# Table of mean nearest-neighbour distance, density and band gap: crystals that contain sodium

Below are calculated values of the mean nearest-neighbour distance, density and band gap for 15 crystals that contain sodium. The method throughout was optB88-vdW, run in VASP.

```
crystal              mean nearest-neighbour distance (Å)  density (g/cm³)  band gap (eV)
NaLaHf2O6 (P4/mmm)                                  2.20              7.4           3.50
NaBiO2 (P4mm)                                       2.26              7.0           1.03
NaLuSe2 (R-3m)                                      2.87              6.0           1.88
NaLuS2 (R-3m)                                       2.74              5.0           2.27
NaGa2AgTe4 (I-4)                                    2.72              4.9           0.60
NaLiNb2O6 (R3)                                      1.98              4.4           3.08
K3NaTe2O8 (P-3m1)                                   2.05              3.6           2.37
Na2BeSnS4 (I-4)                                     2.32              2.8           2.20
K3NaS2O8 (P-3m1)                                    1.81              2.7           5.62
Na2O (antifluorite)                                 2.39              2.4           2.09
NaCl (rock salt)                                    2.79              2.2           5.19
Na3LiCl4 (Pm-3m)                                    2.75              2.2           5.38
NaLiCl2 (P4/mmm)                                    2.69              2.1           5.63
NaLi3Cl4 (Pm-3m)                                    2.63              2.1           5.97
NaB (P6_3/mmc)                                      2.14              1.9           0.00
```

Mean nearest-neighbour distance runs from 1.81 Å for K3NaS2O8 up to 2.87 Å for NaLuSe2. Density and mean nearest-neighbour distance do not appear to be connected in any clear way across these crystals.